Rhenium-doped crystals: calculated change in volume per atom, density of states near the Fermi level and substitution energy

The table that follows reports the change in volume per atom, density of states near the Fermi level and substitution energy of 9 rhenium-doped crystals, each calculated with r2SCAN in the unnamed code.

```
crystal  crystal structure                                                               defect  change in volume (%)  DOS within 0.4 eV of the Fermi level (states/eV per atom)  substitution energy (eV)
Pd                     fcc                                           Re-doped, cell of 27 atoms                 -0.24                                                       1.46                    -0.099
Ta                     bcc                                           Re-doped, cell of 32 atoms                 -0.71                                                       1.19                    -1.103
Nb3W                  Pmmm  Re-doped, −0.8% biaxial strain in the (100) plane, cell of 32 atoms                 -0.57                                                       0.89                    -0.938
W2B                 I4/mcm                                           Re-doped, cell of 24 atoms                 -0.40                                                       0.51                     0.076
Nb3Mo13              Pm-3m                                           Re-doped, cell of 32 atoms                 -0.20                                                       0.47                    -0.116
WN                 WC type                                           Re-doped, cell of 36 atoms                  1.09                                                       0.41                     0.722
MoP                WC type                                           Re-doped, cell of 36 atoms                 -0.23                                                       0.37                     0.773
MoN                 P6_3mc                                           Re-doped, cell of 32 atoms                 -0.14                                                       0.35                     1.414
HfN              rock salt                                           Re-doped, cell of 32 atoms                 -0.87                                                       0.30                     4.854
```

Among these crystals, Re-doped WN has the largest change in volume per atom at 1.09 %, while Re-doped HfN has the smallest at -0.87 %. No clear connection between the change in volume per atom and the density of states near the Fermi level emerges from these values.

The defects are neutral, and their energies refer to atoms exchanged with the pure elements.